### Table of crystals of space group P-3m1 with volume per atom and maximum zone-centre phonon frequency without LO shift

Below are volume per atom and maximum zone-centre phonon frequency without LO shift for 13 crystals of space group P-3m1. All numbers come from our own LDA calculations in CP2K 2026.2.

```
crystal	volume per atom (Å³)	max. phonon at Γ, no LO shift (cm⁻¹)
Si3H	17.20	2164.8
BSbAs2	18.58	805.3
Sc2AlN3	9.95	715.6
Y2O3	12.85	526.4
Si5Ge	19.88	507.1
Si5Sn	21.51	492.9
Al2Ge2S5	18.02	425.3
La2SO2	19.02	415.9
Al2Ge2Se5	20.95	354.4
Al2Ge2Te5	25.99	294.1
Ga2Ge2Se5	20.94	234.7
GeSb4Se4	25.58	200.5
GeSnTe4	28.30	155.8
```

- For the maximum zone-centre phonon frequency without LO shift, Si3H leads the table with 2164.8 cm⁻¹, and GeSnTe4 comes last with 155.8 cm⁻¹.
- The table shows the maximum zone-centre phonon frequency without LO shift mostly running against the volume per atom: larger volume per atom, lower maximum zone-centre phonon frequency without LO shift.
- Compare Si3H with Sc2AlN3: the volume per atom of Si3H is larger (17.20 Å³ against 9.95 Å³), and still its maximum zone-centre phonon frequency without LO shift is higher, at 2164.8 cm⁻¹ against 715.6 cm⁻¹.
- The comparison of BSbAs2 with Y2O3 yields a further exception. Here BSbAs2 shows the larger volume per atom, 18.58 Å³ against 12.85 Å³ for Y2O3, and still its maximum zone-centre phonon frequency without LO shift is higher, namely 805.3 cm⁻¹ rather than 526.4 cm⁻¹.

With LDA, volumes are usually a little smaller than measured, so densities are a little too high.